## Work function, surface energy and mean nearest-neighbour distance of films that contain tungsten: calculated values

Calculated values of the work function, surface energy and mean nearest-neighbour distance are reported here for 13 films that contain tungsten. All calculations were carried out in the unnamed plane-wave code at the LDA level.

```json
[
  {"crystal": "WN(10-10)", "crystal structure": "wurtzite", "film": "9.9 Å", "work function (eV)": 5.1, "surface energy (J/m²)": 1.566, "mean nearest-neighbour distance (Å)": 1.969},
  {"crystal": "WB(110)", "crystal structure": "I4_1/amd", "film": "6.6 Å", "work function (eV)": 4.9, "surface energy (J/m²)": 2.828, "mean nearest-neighbour distance (Å)": 1.991},
  {"crystal": "WMo2C3(11-20)", "crystal structure": "P-6m2", "film": "5.8 Å", "work function (eV)": 4.7, "surface energy (J/m²)": 4.075, "mean nearest-neighbour distance (Å)": 2.070},
  {"crystal": "WMoN2(11-20)", "crystal structure": "P3m1", "film": "5.6 Å", "work function (eV)": 4.6, "surface energy (J/m²)": 2.825, "mean nearest-neighbour distance (Å)": 2.052},
  {"crystal": "WSiGe(010)", "crystal structure": "Cmmm", "film": "8.0 Å", "work function (eV)": 4.6, "surface energy (J/m²)": 2.107, "mean nearest-neighbour distance (Å)": 2.530},
  {"crystal": "TiWC2(11-20)", "crystal structure": "R-3m", "film": "4.5 Å", "work function (eV)": 4.5, "surface energy (J/m²)": 3.707, "mean nearest-neighbour distance (Å)": 2.068},
  {"crystal": "NbWCN(010)", "crystal structure": "Cm", "film": "7.3 Å", "work function (eV)": 4.5, "surface energy (J/m²)": 3.767, "mean nearest-neighbour distance (Å)": 2.092},
  {"crystal": "WMoSi4(100)", "crystal structure": "Cmmm", "film": "11.2 Å", "work function (eV)": 4.5, "surface energy (J/m²)": 2.576, "mean nearest-neighbour distance (Å)": 2.524},
  {"crystal": "HfWN2(11-20)", "crystal structure": "P-6m2", "film": "7.3 Å", "work function (eV)": 4.4, "surface energy (J/m²)": 2.863, "mean nearest-neighbour distance (Å)": 2.091},
  {"crystal": "WMo2(10-10)", "crystal structure": "CdI2 type", "film": "11.5 Å", "work function (eV)": 4.4, "surface energy (J/m²)": 3.483, "mean nearest-neighbour distance (Å)": 2.594},
  {"crystal": "Ti5WC6(100)", "crystal structure": "C2/m", "film": "6.4 Å", "work function (eV)": 4.3, "surface energy (J/m²)": 2.055, "mean nearest-neighbour distance (Å)": 2.094},
  {"crystal": "TaW(100)", "crystal structure": "Cmmm", "film": "11.1 Å", "work function (eV)": 4.3, "surface energy (J/m²)": 3.935, "mean nearest-neighbour distance (Å)": 2.674},
  {"crystal": "TiW(100)", "crystal structure": "Cmmm", "film": "4.7 Å", "work function (eV)": 3.9, "surface energy (J/m²)": 2.992, "mean nearest-neighbour distance (Å)": 2.578}
]
```

Where the mean nearest-neighbour distance is larger, the work function is mostly smaller. One exception is given by WSiGe(010), whose mean nearest-neighbour distance (2.530 Å) is larger than that of HfWN2(11-20) (2.091 Å) while its work function (4.6 eV) is larger than that of HfWN2(11-20) (4.4 eV). For TaW(100) a mean nearest-neighbour distance of 2.674 Å was obtained, the largest in the set, and for WN(10-10) one of 1.969 Å, the smallest.